Computed maximum lasting d-shell moment and maximum instantaneous d-shell moment across crystals that contain molybdenum

For this exercise we computed the maximum lasting d-shell moment and maximum instantaneous d-shell moment of 9 crystals that contain molybdenum with PBEsol+DMFT, using w2dynamics 1.1.5 on the bands of Quantum ESPRESSO 7.5, and collected the results in the following table. All calculations start from structures that were relaxed with r2SCAN+rVV10 in a previous step. The DMFT results are for the paramagnetic state at 600 K. Unlike the other columns, the mean atomic mass was not calculated but simply follows from the formula of each crystal.

| crystal | max. lasting moment of a d shell (μB) | mean atomic mass (u) | max. instantaneous moment of a d shell (μB) |
|---|---|---|---|
| MoTe2 (CdI2 type) | 0.14 | 117.0 | 1.84 |
| MoSnS4 (P2/m) | 0.44 | 57.1 | 1.87 |
| TiMoTe4 (P-6m2) | 0.10 | 109.0 | 1.80 |
| MoSe2 (P6_3/mmc) | 0.00 | 84.6 | 1.76 |
| MoSnTe4 (P-6m2) | 0.06 | 120.8 | 1.80 |
| CoMoTeO6 (P2_12_12) | 2.88 | 42.1 | 2.90 |
| TiMoTe2S2 (P-6m2) | 0.21 | 77.2 | 1.75 |
| MoSe2 (CdI2 type) | 0.13 | 84.6 | 1.80 |
| MoS2 (R3m) | 0.06 | 53.4 | 1.73 |

As for the maximum lasting d-shell moment, the two ends of the range are marked by CoMoTeO6 with 2.88 μB and by MoSe2 (P6_3/mmc) with 0.00 μB. On the whole, the maximum lasting d-shell moment rises along with the maximum instantaneous d-shell moment: where the maximum instantaneous d-shell moment is larger, the maximum lasting d-shell moment is usually larger too. Contrary to this tendency, TiMoTe4 has a larger maximum instantaneous d-shell moment than TiMoTe2S2 (1.80 μB against 1.75 μB), while its maximum lasting d-shell moment is smaller (0.10 μB against 0.21 μB).